Data on Young's modulus and elastic constant C11 for crystals that contain cadmium

For 14 crystals that contain cadmium, the table reports Young's modulus and elastic constant C11. All entries come from r2SCAN calculations run in VASP.

| crystal | Young's modulus (GPa) | C11 (GPa) |
|---|---|---|
| CdPd (P4/mmm) | 113 | 176 |
| Cd3SeS2 (P-3m1) | 96 | 127 |
| Ga2CdSnAs4 (I-42m) | 87 | 93 |
| AlCdPS (R3m) | 87 | 123 |
| CdSe (rock salt) | 85 | 120 |
| HgCdSe2 (P4/mmm) | 67 | 103 |
| AlCd2CuSe4 (I-4) | 58 | 79 |
| CdPbAs2 (I-42d) | 55 | 66 |
| InCdAsTe (R3m) | 53 | 78 |
| MgCdSe2 (R3m) | 44 | 78 |
| CaCd3 (Cu3Au type) | 44 | 53 |
| Cd4TeS3 (P3m1) | 44 | 78 |
| Cd2TeS (I-42d) | 42 | 61 |
| HgCdTe2 (P-4m2) | 38 | 63 |

Values of elastic constant C11 range from 53 GPa for CaCd3 up to 176 GPa for CdPd. Sorting by elastic constant C11 shows a tendency: the higher the elastic constant C11, the higher the Young's modulus, with some departures. MgCdSe2 and CdPbAs2 run against this tendency: MgCdSe2 has the higher elastic constant C11 of the two (78 GPa against 66 GPa), yet its Young's modulus is lower (44 GPa against 55 GPa). Crystals that contain tellurium, 4 in all, reach a mean elastic constant C11 of 70 GPa. The remaining ones come to 102 GPa.